Values of effective electron mass and band gap for crystals of space group Pnma

The table lists effective electron mass and band gap for 9 crystals of space group Pnma. All values were calculated with PBE in CP2K.

| crystal | electron mass (mₑ) | band gap (eV) |
|---|---|---|
| SrCaSi | 0.2 | 0.506 |
| CsSrBr3 | 0.4 | 4.359 |
| PbAs2S4 | 0.3 | 0.759 |
| SrCaSn | 0.2 | 0.299 |
| SnAs2S4 | 0.3 | 0.684 |
| ScF3 | 3.5 | 5.633 |
| CaZrS3 | 0.4 | 1.234 |
| GeAs2S4 | 0.3 | 0.720 |
| YF3 | 1.3 | 7.634 |

In general, the larger the effective electron mass, the larger the band gap. Not every pair fits. For ScF3 the effective electron mass is 3.5 mₑ, for YF3 it is 1.3 mₑ, so ScF3 has the larger effective electron mass. Its band gap, 5.633 eV, is still smaller than that of YF3, 7.634 eV. The band gap shows no steady trend along GeAs2S4 0.720 eV, SnAs2S4 0.684 eV, PbAs2S4 0.759 eV, where one element moves down its group.